For 17 crystals of space group P6_3/mmc that contain carbon, the longitudinal speed of sound, volume per atom and elastic constant C13 given here were calculated with PET-OMat-S, using UPET.

| crystal | longitudinal speed of sound (km/s) | volume per atom (Å³) | C13 (GPa) |
|---|---|---|---|
| CrMoC2 | 9.358 | 9.38 | 225.92 |
| Fe3GeC2 | 5.513 | 9.82 | 126.30 |
| ScReC2 | 7.064 | 10.85 | 141.77 |
| V3AlC2 | 8.632 | 11.08 | 112.91 |
| ScMoC2 | 8.137 | 11.11 | 147.63 |
| ScWC2 | 6.856 | 11.19 | 135.84 |
| TaAl2C2 | 6.162 | 12.52 | 93.49 |
| HfNb4C3 | 5.772 | 13.92 | 115.20 |
| Nb2RuC | 6.330 | 14.13 | 159.04 |
| Zr2RuC | 5.545 | 15.78 | 103.07 |
| LuIn3C3 | 4.908 | 16.29 | 52.90 |
| Nb2PbC | 4.738 | 16.70 | 91.83 |
| Zr2TaC | 4.938 | 17.24 | 80.60 |
| Zr2NbC | 4.992 | 17.39 | 76.26 |
| ScTl3C3 | 3.741 | 17.43 | 44.50 |
| Zr2AgC | 4.854 | 17.44 | 71.24 |
| Zr2HfC | 4.774 | 18.49 | 57.17 |

Crystals with a higher longitudinal speed of sound tend, on the whole, to have a smaller volume per atom. An exception is ScWC2 compared with Fe3GeC2: its longitudinal speed of sound is higher, 6.856 km/s against 5.513 km/s, yet its volume per atom, 11.19 Å³, is larger than the 9.82 Å³ of Fe3GeC2.